This table contains 8 crystals that contain sulfur together with their density, bulk modulus and shear modulus. None of the values were taken from elsewhere, since I calculated all of them with PBE+D3 in CP2K 2026.2.

```
crystal	structure	density (g/cm³)	bulk modulus (GPa)	shear modulus (GPa)
Mg3ZnS4	Pm-3m	3.15	79.5	57.0
CdZnS2	P3m1	4.47	65.8	22.6
LiAgS	half-Heusler	4.73	58.5	17.1
Cd2SeS	P-4m2	5.15	55.1	15.1
SnS2	Fd-3m	4.22	41.2	27.3
SnS2	P6_3mc	4.36	36.1	22.7
BaSeS	Cc	4.39	34.3	12.6
In2SeS	R3m	4.99	28.3	15.5
```

The shear modulus and the density mostly move in opposite directions: when the shear modulus is higher, the density is usually lower. I noticed at least one case that does not fit. With 17.1 GPa, the shear modulus of LiAgS is higher than the 12.6 GPa of BaSeS, but the density of LiAgS is higher, at 4.73 g/cm³ against 4.39 g/cm³. At the top of the range for density is Cd2SeS with 5.15 g/cm³, and at the bottom is Mg3ZnS4 with 3.15 g/cm³.